# Crystals that contain chlorine: effective electron mass and band gap

The table lists the effective electron mass and band gap of 11 crystals that contain chlorine, which we calculate with PBEsol in VASP 6.6.1.

| crystal | structure | electron mass (mₑ) | band gap (eV) |
|---|---|---|---|
| BaPbCl6 | R-3m | 0.223 | 0.39 |
| LaTeCl | P4/nmm | 0.399 | 0.44 |
| Rb3Ge3I6Br2Cl | Cm | 0.118 | 0.52 |
| Cd2BrCl3 | P-6m2 | 0.232 | 0.98 |
| Na4BN2Cl | P4/mmm | 0.652 | 1.14 |
| MnCdAg2Cl6 | R3 | 0.292 | 1.38 |
| MnCdCu2Cl6 | R3 | 0.602 | 1.48 |
| CrH12IN4Cl2 | C2/m | 1.872 | 2.19 |
| KH2Br2ClO | Pc | 1.767 | 2.34 |
| Cs4HfGeCl12 | R-3m | 1.073 | 2.58 |
| CaBrCl | P2_12_12 | 0.858 | 4.71 |

- CrH12IN4Cl2 shows the largest effective electron mass in the table (1.872 mₑ), while Rb3Ge3I6Br2Cl shows the smallest (0.118 mₑ).
- Where the band gap is larger, the effective electron mass is usually larger too.
- An exception is CaBrCl, whose band gap of 4.71 eV is larger than that of CrH12IN4Cl2 (2.19 eV), while its effective electron mass, 0.858 mₑ, is smaller than that of CrH12IN4Cl2, 1.872 mₑ.